## Table of mean nearest-neighbour distance, density and density of states near the Fermi level for crystals of two elements

The table covers 8 crystals of two elements. Each row gives the mean nearest-neighbour distance, density and density of states near the Fermi level as calculated with r2SCAN-L in VASP.

```
crystal    structure  mean nearest-neighbour distance (Å)  density (g/cm³)  DOS within 0.2 eV of the Fermi level (states/eV per atom)
Ge3Sn          Fm-3m                                3.020             6.59                                                        0.6
TiAl3     Cu3Au type                                2.785             3.50                                                        0.6
GaSe     zinc blende                                2.652             4.30                                                        0.8
HfFe2    cubic Laves                                2.611            11.32                                                        0.6
TaGe           P2_13                                2.608            12.50                                                        0.3
Ga3Cu2         P-3m1                                2.486             7.31                                                        0.4
Ta2C       CdI2 type                                2.197            14.90                                                        0.2
HfB2          P6/mmm                                2.043            11.21                                                        0.1
```

Of all entries, Ta2C has the highest density (14.90 g/cm³), while the density of TiAl3 is lowest (3.50 g/cm³). There is a tendency for the density of states near the Fermi level to be lower where the density is higher. HfFe2 and Ga3Cu2 go against this: the density of HfFe2 is higher (11.32 g/cm³ against 7.31 g/cm³), yet its density of states near the Fermi level is higher (0.6 states/eV per atom against 0.4 states/eV per atom). A close match in density does not mean a close density of states near the Fermi level. HfFe2 and HfB2 have 11.32 g/cm³ and 11.21 g/cm³, but 0.6 states/eV per atom and 0.1 states/eV per atom.